Using GPAW and PBE, the change in volume per atom and distance to the site's neighbours were calculated for 11 point defects in crystals that contain ruthenium, as listed in the table below.

| crystal | crystal structure | defect | change in volume (%) | mean distance to neighbours (Å) |
|---|---|---|---|---|
| RuO2 | rutile | 25% Cl | 17.18 | 2.393 |
| Al3CuRu | I4mm | Pb-doped, cell of 25 atoms | 3.91 | 2.843 |
| TiRuSi | Pnma | 25% Al | 1.79 | 2.665 |
| RuSi | P2_13 | 25% Re | 1.04 | 2.722 |
| CoNiRuGe6 | P3m1 | In-doped, cell of 36 atoms | 0.60 | 2.867 |
| NiRuSi2 | Pmn2_1 | 6.25% Al | 0.45 | 2.525 |
| NiRuSi4 | P4/mmm | Ir-doped, cell of 24 atoms | 0.45 | 2.475 |
| Al2NiRu | P4/mmm | Ir-doped, cell of 32 atoms | 0.02 | 2.741 |
| Al4CoRu | R-3m | 25% Ge | -0.04 | 2.448 |
| SrNbRu2Si2 | P4mm | W-doped, cell of 24 atoms | -1.41 | 2.782 |
| Al8Cu6IrRu | Cmmm | 16.7% Ni | -1.55 | 2.728 |

No clear link between the change in volume per atom and the distance to the site's neighbours shows up in these results.